**Table of films with (110) faces with their computed maximum atomic spin moment and work function**

For 19 films with (110) faces we calculated the maximum atomic spin moment and work function with r2SCAN in the unnamed plane-wave code, and the table collects the results. We took the structures as relaxed with PBEsol and did not relax them again.

<table>
<tr><th>crystal</th><th>crystal structure</th><th>film</th><th>max. spin moment of an atom (μB)</th><th>work function (eV)</th></tr>
<tr><td>La2Co3(110)</td><td>Cmce</td><td>4.3 Å</td><td>1.772</td><td>2.200</td></tr>
<tr><td>EuO(110)</td><td>rock salt</td><td>3.5 Å</td><td>6.452</td><td>2.264</td></tr>
<tr><td>GdS(110)</td><td>rock salt</td><td>5.9 Å</td><td>7.096</td><td>3.179</td></tr>
<tr><td>TiAu(110)</td><td>Pmma</td><td>3.6 Å</td><td>1.226</td><td>3.958</td></tr>
<tr><td>FeCoB(110)</td><td>Fmmm</td><td>5.3 Å</td><td>2.848</td><td>4.152</td></tr>
<tr><td>CoCu2(110)</td><td>C2/m</td><td>7.1 Å</td><td>2.037</td><td>4.180</td></tr>
<tr><td>Mn2IrGe(110)</td><td>F-43m</td><td>4.1 Å</td><td>4.032</td><td>4.186</td></tr>
<tr><td>Fe2CoNiB2(110)</td><td>Fmm2</td><td>5.3 Å</td><td>2.845</td><td>4.314</td></tr>
<tr><td>MnNi2Sn(110)</td><td>Heusler</td><td>8.4 Å</td><td>3.987</td><td>4.471</td></tr>
<tr><td>FeNi(110)</td><td>P4/mmm</td><td>3.5 Å</td><td>3.110</td><td>4.600</td></tr>
<tr><td>MnCoNiPd(110)</td><td>Pmm2</td><td>8.5 Å</td><td>3.898</td><td>4.618</td></tr>
<tr><td>FeCo2Ni3(110)</td><td>P4mm</td><td>3.5 Å</td><td>3.173</td><td>4.676</td></tr>
<tr><td>FeCo(110)</td><td>CsCl type</td><td>4.0 Å</td><td>3.010</td><td>4.745</td></tr>
<tr><td>Fe5Co4Ni(110)</td><td>P4/mmm</td><td>4.0 Å</td><td>3.114</td><td>4.788</td></tr>
<tr><td>NiPd(110)</td><td>P4/mmm</td><td>5.7 Å</td><td>1.059</td><td>4.862</td></tr>
<tr><td>MnFe2Co(110)</td><td>P4/mmm</td><td>3.9 Å</td><td>3.552</td><td>4.934</td></tr>
<tr><td>CoCuPt2(110)</td><td>Pmmm</td><td>6.5 Å</td><td>2.258</td><td>5.106</td></tr>
<tr><td>NdB6(110)</td><td>Pm-3m</td><td>8.7 Å</td><td>3.388</td><td>5.111</td></tr>
<tr><td>NiCuO4(110)</td><td>Imma</td><td>4.0 Å</td><td>0.371</td><td>6.812</td></tr>
</table>

The maximum atomic spin moment spans from 0.371 μB for NiCuO4(110) up to 7.096 μB for GdS(110). Sorting by work function tells you little about the maximum atomic spin moment. The two don't follow each other in any obvious way in this set. Averaged over the 3 crystals that contain copper, the maximum atomic spin moment is 1.555 μB. Over the remaining crystals it is 3.410 μB.